Density and volume per atom for crystals of two elements

Here we look at 13 crystals of two elements. Their density and volume per atom were calculated with PBE, using VASP, and are collected in the table. The mean atomic mass is not a result of the calculations. It follows directly from the chemical formula.

| crystal | mean atomic mass (u) | density (g/cm³) | volume per atom (Å³) |
|---|---|---|---|
| PC2 (Pnnm) | 18 | 3.76 | 8.1 |
| NiCu3 (P3m1) | 62 | 6.54 | 15.8 |
| IrRu5 (P-6m2) | 116 | 13.87 | 13.9 |
| WS2 (I-4m2) | 83 | 8.45 | 16.2 |
| BeSe2 (P4/nmm) | 56 | 3.53 | 26.1 |
| MgTe2 (Pa-3) | 93 | 5.17 | 29.9 |
| Ta2Ru (antifluorite) | 154 | 13.13 | 19.5 |
| BeGe2 (P4_2/mmc) | 51 | 2.87 | 29.7 |
| Ti2Cl (P6_3/mmc) | 44 | 4.35 | 16.7 |
| TiSi (P-1) | 38 | 4.06 | 15.5 |
| WC (P6/mmm) | 98 | 12.99 | 12.5 |
| Cs3N (Cu3Au type) | 103 | 4.51 | 38.0 |
| ZrSb3 (P6_3/mmc) | 114 | 7.46 | 25.4 |

As a rule, the mean atomic mass and the density rise together here, although the rule need not hold for every pair. A case that runs against it is Cs3N, whose mean atomic mass of 103 u exceeds the 83 u of WS2, while its density of 4.51 g/cm³ is lower than the value for WS2, 8.45 g/cm³. The lower density of Cs3N comes from its volume per atom of 38.0 Å³, against 16.2 Å³ for WS2. This holds even though its atoms are heavier on average. Looking down the density column, the largest value belongs to IrRu5 (13.87 g/cm³) and the smallest to BeGe2 (2.87 g/cm³). The mean atomic mass is 116 u for IrRu5 and 114 u for ZrSb3, nearly the same. The density, however, is 13.87 g/cm³ for the first and 7.46 g/cm³ for the second.